### On the Poisson's ratio, Debye temperature, mean nearest-neighbour distance and elastic constant C44 of crystals that contain strontium

For 6 crystals that contain strontium, the Poisson's ratio, Debye temperature, mean nearest-neighbour distance and elastic constant C44 were calculated with r2SCAN using VASP 6.6.1, and the results are given in the following table.

| crystal | structure | Poisson's ratio | elastic Debye temperature (K) | mean nearest-neighbour distance (Å) | C44 (GPa) |
|---|---|---|---|---|---|
| SrGeO3 | cubic perovskite | 0.21 | 687 | 2.0626 | 160.6 |
| Sr2InSbO6 | P4/mmm | 0.28 | 490 | 2.1471 | 52.4 |
| SrAlSnH | P3m1 | 0.19 | 328 | 2.1868 | 31.6 |
| SrCd2As2 | P-3m1 | 0.25 | 259 | 2.8239 | 27.9 |
| SrMgSi | P4/nmm | 0.20 | 377 | 2.9737 | 34.7 |
| SrCaTe2 | P4/mmm | 0.23 | 232 | 3.2804 | 17.9 |

The mean nearest-neighbour distance and the Debye temperature generally moved in opposite directions: a larger mean nearest-neighbour distance mostly went with a lower Debye temperature. Compared with SrAlSnH, SrMgSi had a larger mean nearest-neighbour distance, 2.9737 Å against 2.1868 Å, and yet a higher Debye temperature, 377 K against 328 K, contrary to the tendency. No crystal in the table exceeded SrCaTe2 in mean nearest-neighbour distance (3.2804 Å), and none fell below SrGeO3 (2.0626 Å).